Table of mean nearest-neighbour distance and formation energy for crystals that contain lead

The table lists the mean nearest-neighbour distance and formation energy of 16 crystals that contain lead, calculated with PBEsol in VASP.

| crystal | structure | mean nearest-neighbour distance (Å) | formation energy (eV/atom) |
|---|---|---|---|
| Si2Ge3PbN8 | C2 | 1.786 | -0.245 |
| SiGePb2O8 | Pmmm | 1.938 | -1.336 |
| TiSnPb2O6 | Amm2 | 2.045 | -1.946 |
| SrTaPbBiO6 | Cm | 2.085 | -2.134 |
| Si2SnPbC2 | P3m1 | 2.100 | 0.458 |
| Si3Ge2PbC2 | R3m | 2.152 | 0.201 |
| CaZrHfPbO6 | I-4 | 2.161 | -3.010 |
| V5PbB2 | I4/mcm | 2.216 | -0.266 |
| Ba2Sr2Zr2SnPbO12 | P-4m2 | 2.232 | -2.727 |
| Ge11Pb | P3m1 | 2.495 | 0.096 |
| Ca3PbO | Pm-3m | 2.601 | -1.643 |
| Hg2Pb3Se5 | C2/m | 2.907 | -0.340 |
| HgPbTeS | P4/mmm | 2.916 | -0.227 |
| Pb2TeS | Pmmm | 3.017 | -0.423 |
| HgPbTe2 | R-3m | 3.077 | -0.180 |
| LiMg10Pb | P-62m | 3.145 | -0.032 |

Of the crystals listed, Si2SnPbC2 has the highest formation energy, at 0.458 eV/atom, and CaZrHfPbO6 the lowest, at -3.010 eV/atom. The mean nearest-neighbour distance and the formation energy do not appear to be related in any clear way here. A similar mean nearest-neighbour distance does not imply a similar formation energy: Si3Ge2PbC2 and CaZrHfPbO6, with 2.152 Å and 2.161 Å, have a formation energy of 0.201 eV/atom and -3.010 eV/atom, respectively.